Calculated basal-plane product of resistivity and mean free path, c-axis Drude plasma energy and volume per atom of crystals of three elements

The table lists basal-plane product of resistivity and mean free path, c-axis Drude plasma energy and volume per atom for 6 crystals of three elements, calculated with r2SCAN in the unnamed plane-wave code. The mean atomic mass is not a calculated result. It follows from the formula.

```
crystal,structure,basal-plane product of resistivity and mean free path (×10⁻¹⁶ Ω m²),mean atomic mass (u),c-axis Drude plasma energy (eV),volume per atom (Å³)
Zr2HfC3,P-3m1,30.35,66,3.327,12.88
AlCuPd2,P4/mmm,21.82,76,5.995,13.58
In4AuPd,P4/mmm,10.60,127,7.419,22.66
Ti2AlRu,P3m1,9.36,56,2.410,15.74
In4NiPd,P4/mmm,9.11,104,6.875,20.67
GaNiCu,P3m1,8.57,64,6.672,12.25
```

Of all entries, In4AuPd has the largest volume per atom, 22.66 Å³, and GaNiCu the smallest, 12.25 Å³. Across the table, mean atomic masses and volumes per atom mostly rise together. Not every pair follows the rule. The mean atomic mass of Zr2HfC3 is higher than that of Ti2AlRu, 66 u against 56 u, yet its volume per atom, 12.88 Å³, is smaller than that of Ti2AlRu, 15.74 Å³. The 3 crystals that contain palladium have a mean volume per atom of 18.97 Å³, the rest 13.62 Å³.